# Calculated maximum zone-centre phonon frequency without LO shift and band gap of crystals that contain nitrogen

Using VASP with r2SCAN, I obtained maximum zone-centre phonon frequency without LO shift and band gap for 10 crystals that contain nitrogen. These are listed in the table.

| crystal | max. phonon at Γ, no LO shift (cm⁻¹) | band gap (eV) |
|---|---|---|
| PrN (rock salt) | 212 | 0.000 |
| GaCd3N (Pm-3m) | 375 | 0.000 |
| Ca2NCl (R-3m) | 439 | 2.699 |
| Ga2AsN (P-4m2) | 469 | 0.000 |
| GaIn2N3 (Immm) | 560 | 0.746 |
| NbN (NiAs type) | 664 | 0.000 |
| GaAlN2 (P4/mmm) | 675 | 1.707 |
| ScAl2GaN4 (P-42m) | 718 | 3.470 |
| Sc5GaN6 (P4/mmm) | 733 | 0.488 |
| BaN2 (I4/mmm) | 1606 | 0.000 |

No clear connection between the maximum zone-centre phonon frequency without LO shift and the band gap shows up in these results. The largest value of maximum zone-centre phonon frequency without LO shift in this set, 1606 cm⁻¹, is that of BaN2. The smallest, 212 cm⁻¹, is that of PrN. I obtain almost equal maximum zone-centre phonon frequencies without LO shift for NbN and GaAlN2, 664 cm⁻¹ and 675 cm⁻¹, yet a band gap of 0.000 eV for NbN and 1.707 eV for GaAlN2.